Worked example on single layers: in-plane Young's modulus and mean nearest-neighbour distance

We calculated the in-plane Young's modulus and mean nearest-neighbour distance for 7 single layers with PBE+D4 in VASP. The results are given in the table.

| crystal | in-plane Young's modulus (N/m) | mean nearest-neighbour distance (Å) |
|---|---|---|
| As | 37 | 2.47 |
| P | 58 | 2.21 |
| Bi2Se3 | 63 | 2.90 |
| Bi2S3 | 69 | 2.78 |
| Bi2Te3 | 52 | 3.09 |
| Sb2S3 | 74 | 2.70 |
| Sb2Se3 | 69 | 2.83 |

The in-plane Young's modulus was highest for Sb2S3 and lowest for As, with values of 74 N/m and 37 N/m. Knowing the mean nearest-neighbour distance of a crystal in this set did not tell us much about its in-plane Young's modulus.